Formation energy and Young's modulus of crystals of three elements

None of the values below were measured. The formation energy and Young's modulus of these 8 crystals of three elements were calculated with SevenNet-0 in SevenNet. No calculation was needed for the mean atomic mass, which the formula determines.

| crystal | structure | formation energy (eV/atom) | Young's modulus (GPa) | mean atomic mass (u) |
|---|---|---|---|---|
| MnCo3B4 | Pm | -0.43 | 248.1 | 34 |
| MnAl4Ag | I4/mmm | -0.06 | 89.9 | 45 |
| TaNbN2 | P-6m2 | -1.01 | 395.0 | 75 |
| HfTiO | P2/c | -1.87 | 209.5 | 81 |
| CuAg2Sn | Pmn2_1 | 0.02 | 34.4 | 99 |
| GaInSb2 | F-43m | -0.12 | 34.4 | 107 |
| Zr2Hf2C | P4/mmm | -0.39 | 104.0 | 110 |
| TaW3Mo2 | Amm2 | -0.14 | 95.1 | 154 |

As a rule, the formation energy falls as the Young's modulus rises in this table. The tendency has exceptions, among them MnCo3B4 and HfTiO. Although the Young's modulus of MnCo3B4 is higher, at 248.1 GPa against 209.5 GPa, its formation energy is higher: -0.43 eV/atom against -1.87 eV/atom.